**Maximum zone-centre phonon frequency without LO shift and mean nearest-neighbour distance of crystals of space group I4_1/amd**

The table lists 9 crystals of space group I4_1/amd together with their maximum zone-centre phonon frequency without LO shift and mean nearest-neighbour distance, as calculated with SevenNet-0+D3(BJ) in SevenNet 0.13.0. We did not calculate the mean atomic mass. It is simply worked out from the formula.

```
crystal  max. phonon at Γ, no LO shift (cm⁻¹)  mean atomic mass (u)  mean nearest-neighbour distance (Å)
LiBiO2                                  317.3                  62.0                               2.3097
ScInN2                                  459.9                  46.9                               2.2482
TiO2                                    562.7                  26.6                               1.9414
ZrO2                                    598.2                  41.1                               2.0897
HfO2                                    616.2                  70.2                               2.0616
SnO2                                    696.0                  50.2                               2.0749
GeO2                                    825.1                  34.9                               1.8911
LuVO4                                   887.7                  48.3                               1.8157
SiO2                                    903.0                  20.0                               1.7612
```

- At the top end of the maximum zone-centre phonon frequency without LO shift column is SiO2 (903.0 cm⁻¹), and at the bottom end is LiBiO2 (317.3 cm⁻¹).
- As a rough rule here, the higher the maximum zone-centre phonon frequency without LO shift, the smaller the mean nearest-neighbour distance.
- Compare SnO2 with TiO2. The maximum zone-centre phonon frequency without LO shift is higher for SnO2 (696.0 cm⁻¹ against 562.7 cm⁻¹), but the mean nearest-neighbour distance of SnO2 is larger (2.0749 Å against 1.9414 Å).
- The maximum zone-centre phonon frequency without LO shift drops steadily along SiO2 903.0 cm⁻¹, GeO2 825.1 cm⁻¹, SnO2 696.0 cm⁻¹, where only one element moves down its group.